The table below lists the distance to the site's neighbours, density of states near the Fermi level and change in volume per atom of 13 point defects in crystals that contain thorium. I calculated all values with r2SCAN in the unnamed plane-wave code.

| crystal | crystal structure | defect | mean distance to neighbours (Å) | DOS within 0.4 eV of the Fermi level (states/eV per atom) | change in volume (%) |
|---|---|---|---|---|---|
| Th5Bi3 | P6_3/mcm | 16.7% Sn | 3.4497 | 1.1 | −0.6 |
| ThFe3 | R-3m | 16.7% Hf | 3.0711 | 0.8 | −2.4 |
| Th4AsP3 | Im-3m | Sn-doped, cell of 32 atoms | 3.1776 | 0.7 | 1.5 |
| ThSi | Pnma | La-doped, cell of 32 atoms | 3.1535 | 0.7 | 0.3 |
| ThNi2Ge2 | I4/mmm | 25% Sb, +0.75% biaxial strain in the (001) plane | 2.5829 | 0.5 | 3.1 |
| ThNi2B2C | I4/mmm | Fe-doped, cell of 30 atoms | 2.0504 | 0.5 | −0.1 |
| ThN | rock salt | Cl-doped, cell of 32 atoms | 2.7453 | 0.4 | 1.7 |
| ThAl2Au2 | P4/nmm | Cu-doped, cell of 30 atoms | 2.4635 | 0.4 | −0.9 |
| Th3YP8 | Pm | As-doped, cell of 24 atoms | 2.9783 | 0.4 | 0.6 |
| Th3B2C3 | P2/m | Ga-doped, cell of 32 atoms | 1.9209 | 0.3 | 1.4 |
| ThOs2B2 | Fddd | Zr-doped, cell of 30 atoms | 2.9675 | 0.3 | −1.3 |
| ThGeTe | I4/mmm | P-doped, cell of 30 atoms | 3.4433 | 0.2 | −1.5 |
| ThTiB4 | Cmmm | 6.25% C | 1.8702 | 0.2 | −1.3 |

The change in volume per atom tells me little about the density of states near the Fermi level here. The two do not seem to be related in any clear way.